Using PBEsol in VASP, we calculated the density and minimum direct gap of 13 crystals of space group P1 that contain oxygen, which the table below summarizes. No calculation enters the mean atomic mass, which is fixed by the chemical formula.

```
crystal         density (g/cm³)  minimum direct gap (eV)  mean atomic mass (u)
K2Li8NbSbO10                3.5                      3.6                 23.11
Mg3Ti2ZnSi2O12              3.7                      3.6                 24.11
Si2As3PO14                  4.3                      2.7                 26.79
Mg3Zn2GeO6                  4.3                      2.0                 31.02
LaYSiGeO7                   4.7                      4.3                 40.05
ScAlGa2O6                   4.7                      3.2                 30.74
ScInSiSnO7                  4.8                      2.9                 38.05
ZrTi3O8                     4.9                      2.6                 30.23
HfSiSnO6                    5.0                      3.3                 46.81
V2SbAsO8                    5.1                      1.3                 35.55
CdSiGeSnO7                  5.4                      2.5                 40.35
Nb2SbAsO8                   5.5                      2.0                 42.54
Ta2SbAsO8                   7.3                      2.5                 57.21
```

Values of the density lie between 3.5 g/cm³, for K2Li8NbSbO10, and 7.3 g/cm³, for Ta2SbAsO8. Where the density is higher, the mean atomic mass is usually higher too.

The trend does not hold for ZrTi3O8 and LaYSiGeO7. Although the density of ZrTi3O8 is higher (4.9 g/cm³ compared with 4.7 g/cm³), its mean atomic mass is lower, at 30.23 u against 40.05 u. The lower density of LaYSiGeO7 follows from its larger volume per atom: 14.1 Å³ for LaYSiGeO7 and 10.2 Å³ for ZrTi3O8. This outweighs its heavier atoms. Along the series V2SbAsO8 5.1 g/cm³, Nb2SbAsO8 5.5 g/cm³, Ta2SbAsO8 7.3 g/cm³, each step down the group raises the density. Separating the 4 crystals that contain arsenic from the rest gives a mean density of 5.5 g/cm³ for this group and 4.6 g/cm³ for the remainder.